Calculated maximum zone-centre phonon frequency without LO shift and mean nearest-neighbour distance of crystals that contain nitrogen

For 8 crystals that contain nitrogen we give the maximum zone-centre phonon frequency without LO shift and mean nearest-neighbour distance. All values were computed with PET-OMat-S using UPET.

```
crystal    structure  max. phonon at Γ, no LO shift (cm⁻¹)  mean nearest-neighbour distance (Å)
ScAlBN3         P3m1                               1156.76                                1.767
Al4InPN6        P3m1                                783.40                                1.900
Y3Sc4GaN8       Pmmm                                654.94                                2.284
Hf2TiRuN4       Pmmm                                622.90                                2.189
YSc3In3N7       I4mm                                618.02                                2.274
Zr2TiTaN2       Amm2                                558.02                                2.159
HfVN2          P-3m1                                535.98                                2.181
ZrHfN2           R3m                                508.43                                2.122
```

In this table the mean nearest-neighbour distance and the maximum zone-centre phonon frequency without LO shift show no clear relation. Of all the entries, Y3Sc4GaN8 has the largest mean nearest-neighbour distance, at 2.284 Å. The smallest is that of ScAlBN3, at 1.767 Å.